## Results of a calculation of minimum optical phonon frequency, effective electron mass and Debye temperature for crystals that contain cadmium

For this numerical experiment the minimum optical phonon frequency, effective electron mass and Debye temperature of 9 crystals that contain cadmium were calculated with PBEsol, using VASP, and the results are collected in the following table. The mean atomic mass is included for comparison. It follows from the formula and is not an outcome of the calculations.

<table>
<tr><th>crystal</th><th>structure</th><th>min. optical phonon at Γ (cm⁻¹)</th><th>electron mass (mₑ)</th><th>mean atomic mass (u)</th><th>elastic Debye temperature (K)</th></tr>
<tr><td>Mg2Zn2CdO5</td><td>Imm2</td><td>63</td><td>0.21</td><td>37.18</td><td>383.2</td></tr>
<tr><td>MgZn2CdS4</td><td>Amm2</td><td>52</td><td>0.19</td><td>49.46</td><td>301.3</td></tr>
<tr><td>Mg2ZnCdS4</td><td>Cm</td><td>55</td><td>0.19</td><td>44.33</td><td>293.2</td></tr>
<tr><td>CdCuAgSiS4</td><td>I-4</td><td>43</td><td>0.17</td><td>55.02</td><td>280.0</td></tr>
<tr><td>Be3CdTe4</td><td>Cm</td><td>36</td><td>0.43</td><td>81.23</td><td>259.0</td></tr>
<tr><td>Cd2GeO4</td><td>I-42d</td><td>59</td><td>0.21</td><td>51.64</td><td>244.0</td></tr>
<tr><td>Zn2Cd2TeSe3</td><td>P3m1</td><td>28</td><td>0.07</td><td>90.01</td><td>206.0</td></tr>
<tr><td>ZnCd3Te4</td><td>P-43m</td><td>35</td><td>0.06</td><td>114.13</td><td>174.5</td></tr>
<tr><td>MgZnCd2Te4</td><td>P3m1</td><td>24</td><td>0.09</td><td>103.11</td><td>172.4</td></tr>
</table>

- On the whole, the mean atomic mass is lower where the minimum optical phonon frequency is higher, even if not every pair of crystals follows this pattern.
- One pair that departs from this trend is Cd2GeO4 and MgZn2CdS4. Although the minimum optical phonon frequency of Cd2GeO4 is higher (59 cm⁻¹ compared with 52 cm⁻¹), its mean atomic mass of 51.64 u is higher than the 49.46 u found for MgZn2CdS4.
- The calculated minimum optical phonon frequency reaches its largest value for Mg2Zn2CdO5, namely 63 cm⁻¹, and its smallest for MgZnCd2Te4, namely 24 cm⁻¹.